## Films that contain arsenic: electron affinity and minimum direct gap

The following table gives calculated values of electron affinity and minimum direct gap for 13 films that contain arsenic. All values were obtained with HSE06@PBE in GPAW. Relaxation of the crystal structures was carried out in advance with PBEsol.

| crystal | crystal structure | film | electron affinity (eV) | minimum direct gap (eV) |
|---|---|---|---|---|
| AlAs(110) | zinc blende | 18.1 Å | 4.175 | 2.20 |
| AlAuAsBr(010) | Cc | 22.8 Å | 3.286 | 2.27 |
| Ba2CdAs2(100) | Cmc2_1 | 4.6 Å | 1.417 | 1.55 |
| Ga5Sb2As3(110) | – | 10 Å, Sb at the surface | 3.863 | 1.38 |
| Ga5As3P2(100) | Imm2 | 5.9 Å | 4.703 | 1.08 |
| Al4Ga2Sb3As3(11-20) | – | 9 Å, As at the surface | 3.864 | 1.42 |
| Al2GaAsP2(010) | Imm2 | 11.7 Å | 4.040 | 2.32 |
| BaZnAsF(100) | P4/nmm | 8.4 Å | 2.315 | 1.70 |
| GaAs(110) | zinc blende | 10.1 Å | 3.959 | 1.68 |
| LaZnAgAs2(11-20) | P3m1 | 6.4 Å | 3.130 | 1.07 |
| Ga3As2P(010) | Imm2 | 17.8 Å | 3.842 | 1.92 |
| Al3AsP2(11-20) | P3m1 | 9.8 Å | 4.442 | 1.74 |
| Al5As4P(100) | I-4 | 13.4 Å | 4.222 | 0.96 |

Of the crystals listed, Al2GaAsP2(010) has the largest minimum direct gap, at 2.32 eV, and Al5As4P(100) the smallest minimum direct gap, at 0.96 eV. Within this set of crystals, the electron affinity does not appear to depend on the minimum direct gap in any systematic way. Although the minimum direct gap of Ga5As3P2(100) (1.08 eV) is close to that of LaZnAgAs2(11-20) (1.07 eV), their electron affinity differs markedly: 4.703 eV against 3.130 eV.